The table lists Young's modulus, density and bulk modulus for 8 crystals of three elements, all calculated with SevenNet-0 in SevenNet 0.13.0.

```
crystal,structure,Young's modulus (GPa),density (g/cm³),bulk modulus (GPa)
ScIn3O6,R-3,150.79,6.210,156.0
BeMoO4,I-4,62.12,2.291,73.2
TaMoN2,Imm2,284.72,11.720,318.5
MnFe3Ni12,P4/mmm,154.00,8.664,176.1
MoSiGe,I4mm,148.12,7.540,190.4
AlGaAu,half-Heusler,28.75,8.488,83.5
AlCuO2,P3m1,70.14,4.503,117.3
Ta8Nb2Ge5,C2/m,96.29,12.271,179.7
```

Of the crystals listed, Ta8Nb2Ge5 had the highest density, 12.271 g/cm³, and BeMoO4 the lowest density, 2.291 g/cm³. In most pairs of crystals, the one with the higher bulk modulus also had the higher density. Against this tendency, ScIn3O6 had a higher bulk modulus than AlGaAu (156.0 GPa and 83.5 GPa) but a lower density (6.210 g/cm³ and 8.488 g/cm³). MoSiGe and MnFe3Ni12 were a further exception: MoSiGe had the higher bulk modulus (190.4 GPa against 176.1 GPa), yet its density was lower than that of MnFe3Ni12 (7.540 g/cm³ against 8.664 g/cm³). A mean density of 4.335 g/cm³ was found for the 3 crystals that contain oxygen, and of 9.737 g/cm³ for the others.